Lattice parameter a and density of states near the Fermi level for a set of crystals of the NiAs type

Calculated values of the lattice parameter a and density of states near the Fermi level follow for 17 crystals of the NiAs type. The method is LDA, and the program is GPAW.

| crystal | a (Å) | DOS within 0.2 eV of the Fermi level (states/eV per atom) |
|---|---|---|
| VN | 2.70 | 0.5 |
| TaN | 2.87 | 0.3 |
| TiN | 2.89 | 0.3 |
| BP | 3.04 | 0.2 |
| VP | 3.07 | 0.6 |
| HfN | 3.10 | 0.3 |
| NbP | 3.26 | 0.4 |
| NiS | 3.38 | 0.6 |
| PdS | 3.57 | 0.4 |
| TiAs | 3.58 | 0.8 |
| NiSe | 3.62 | 0.6 |
| ZnSe | 3.70 | 0.1 |
| AlAs | 3.72 | 0.2 |
| NiSb | 3.87 | 0.5 |
| LiB | 3.92 | 0.2 |
| GaTe | 3.98 | 0.3 |
| AuSn | 4.28 | 0.3 |

The lattice parameter a ranges from 2.70 Å for VN to 4.28 Å for AuSn. No clear connection between the density of states near the Fermi level and the lattice parameter a can be seen here. Averaged over the 4 crystals that contain nitrogen, the lattice parameter a is 2.89 Å. Averaged over the others, it is 3.61 Å.